A computational survey of density, formation energy, lattice parameter b and lattice parameter c in crystals of space group Amm2 that contain sulfur

The table below summarises the density, formation energy, lattice parameter b and lattice parameter c of 6 crystals of space group Amm2 that contain sulfur. All values were obtained from PBE calculations performed in SIESTA.

```
crystal,density (g/cm³),formation energy (eV/atom),b (Å),c (Å)
ZrHfS3O,5.339,-1.971,8.6828,7.6575
Na5LiS6,1.952,-0.968,13.1782,7.6368
ZrTiS3O,3.753,-1.777,8.6137,7.5718
Ta2SiS,10.458,-0.209,13.2396,4.9331
Ta2SN,11.922,-0.713,9.2850,6.1064
Ta2CS,11.514,-0.346,9.6010,5.9086
```

The lattice parameter b is largest for Ta2SiS, at 13.2396 Å, and smallest for ZrTiS3O, at 8.6137 Å. On the whole, the data show a positive tendency, with a higher formation energy mostly found alongside a larger lattice parameter b. Comparing ZrHfS3O with ZrTiS3O illustrates a departure from the trend. With a lattice parameter b of 8.6828 Å against 8.6137 Å, ZrHfS3O might be expected to follow the pattern, yet its formation energy of -1.971 eV/atom is lower than the -1.777 eV/atom found for ZrTiS3O. Comparing Na5LiS6 with Ta2SiS, the lattice parameter b is almost unchanged (13.1782 Å and 13.2396 Å), yet the formation energy separates them clearly, with -0.968 eV/atom and -0.209 eV/atom. PBE generally yields volumes slightly larger than measured, and hence densities that are slightly too low.